**Crystals that contain rubidium, Young's modulus, effective electron mass and Poisson's ratio**

The table gives Young's modulus, effective electron mass and Poisson's ratio for 6 crystals that contain rubidium, calculated with rev-vdW-DF2 in CP2K.

```
crystal,structure,Young's modulus (GPa),electron mass (mₑ),Poisson's ratio
RbCdBr3,cubic perovskite,33.68,0.15,0.3008
CsRbCd2Br6,Fm-3m,35.16,0.14,0.2926
Rb2Ca2BrCl5,Cmmm,35.59,0.40,0.2701
Rb2O,antifluorite,25.94,0.35,0.3342
Rb2Te,antifluorite,15.03,0.28,0.3019
Rb2Sr2I3Cl3,Pmmm,21.82,0.38,0.3030
```

Rb2Ca2BrCl5 has the highest Young's modulus in the table, 35.59 GPa. The lowest belongs to Rb2Te, with 15.03 GPa. Where the Young's modulus is higher, the Poisson's ratio is mostly lower. Rb2O and Rb2Te go against this tendency. The Young's modulus of Rb2O is 25.94 GPa and that of Rb2Te is 15.03 GPa, but the Poisson's ratio of Rb2O, 0.3342, is higher than that of Rb2Te, 0.3019.